**A table of density of states near the Fermi level and Fermi velocity for crystals that contain carbon**

The density of states near the Fermi level and Fermi velocity shown below were not measured but calculated, with HSE06 in the unnamed code, for 14 crystals that contain carbon. It is important to know that the atomic positions and cell shapes came from an earlier relaxation with r2SCAN. The mean atomic mass is listed only for comparison, since it can be found from the formula without any calculation.

| crystal | structure | mean atomic mass (u) | DOS within 0.2 eV of the Fermi level (states/eV per atom) | mean Fermi velocity (×10⁵ m/s) |
|---|---|---|---|---|
| Ti2AlC | R3m | 33.7 | 0.250 | 5.498 |
| V2AlC | R3m | 35.2 | 0.419 | 4.258 |
| NbVC2 | R-3m | 42.0 | 0.322 | 6.122 |
| V2GeC | C2/m | 46.6 | 0.604 | 4.149 |
| V2GeC | R3m | 46.6 | 0.452 | 3.117 |
| ZrNbC2 | R-3m | 52.0 | 0.267 | 7.670 |
| MoC | WC type | 54.0 | 0.156 | 6.278 |
| Nb2AlC | R3m | 56.2 | 0.317 | 6.032 |
| TiTaCN | Pmm2 | 63.7 | 0.456 | 3.546 |
| VWSiC | Pmm2 | 68.7 | 0.346 | 3.820 |
| TaNbCN | Pmm2 | 75.0 | 0.431 | 4.497 |
| NbWSiC | Pmm2 | 79.2 | 0.306 | 5.312 |
| WMoSiC | Pmm2 | 80.0 | 0.353 | 4.673 |
| Ta2AlC | R3m | 100.2 | 0.270 | 6.885 |

Reading down the column, we find that the Fermi velocity is highest for ZrNbC2, at 7.670 ×10⁵ m/s, and lowest for V2GeC (R3m), at 3.117 ×10⁵ m/s. There is a clear inverse trend between the Fermi velocity and the density of states near the Fermi level. On the whole, the crystals with a higher Fermi velocity show a lower density of states near the Fermi level. An exception can be found in TaNbCN and VWSiC. With 4.497 ×10⁵ m/s, TaNbCN has a higher Fermi velocity than VWSiC with 3.820 ×10⁵ m/s, yet its density of states near the Fermi level (0.431 states/eV per atom) is higher than the density of states near the Fermi level of VWSiC (0.346 states/eV per atom). We see the same kind of exception when we compare NbVC2 with Ti2AlC. The Fermi velocity of NbVC2 is higher, 6.122 ×10⁵ m/s rather than 5.498 ×10⁵ m/s, but its density of states near the Fermi level is higher, with 0.322 states/eV per atom for NbVC2 and 0.250 states/eV per atom for Ti2AlC. The series V2AlC 4.258 ×10⁵ m/s, Nb2AlC 6.032 ×10⁵ m/s, Ta2AlC 6.885 ×10⁵ m/s replaces one element by the next one down its group, and the Fermi velocity increases with each replacement.